## Table of calculated band gaps: crystals that contain selenium

The table reports band gaps for 11 crystals that contain selenium. These values were not measured but calculated, with rSCAN in VASP. Prior to these calculations, the structures were relaxed with PBE. It should be kept in mind that the mean atomic mass follows from the formula and is not a calculated result.

| crystal | band gap (eV) | mean atomic mass (u) |
|---|---|---|
| Pb4Te2SeS (P2/m) | 0.868 | 149.38 |
| HgSn2Te2Se (P3m1) | 0.000 | 128.70 |
| BeAu4Se6 (R-3m) | 0.000 | 115.52 |
| CdSn2Te2Se (P3m1) | 0.000 | 114.00 |
| CdSe (zinc blende) | 0.913 | 95.69 |
| Zn3PbTeSe2S (Pm) | 1.495 | 90.12 |
| ZnCdSe2 (Pmc2_1) | 1.213 | 83.93 |
| ZrTiSe4 (P-4m2) | 0.261 | 75.83 |
| Sc2Se2S (P-6m2) | 0.377 | 55.98 |
| MgZnSeS (R3m) | 0.980 | 50.18 |
| MoTeSeO9 (Amm2) | 0.000 | 37.21 |

A clear correlation between mean atomic mass and band gap is not found in the present data. The 3 crystals that contain zinc have a mean band gap of 1.229 eV, compared with 0.302 eV for the remaining crystals.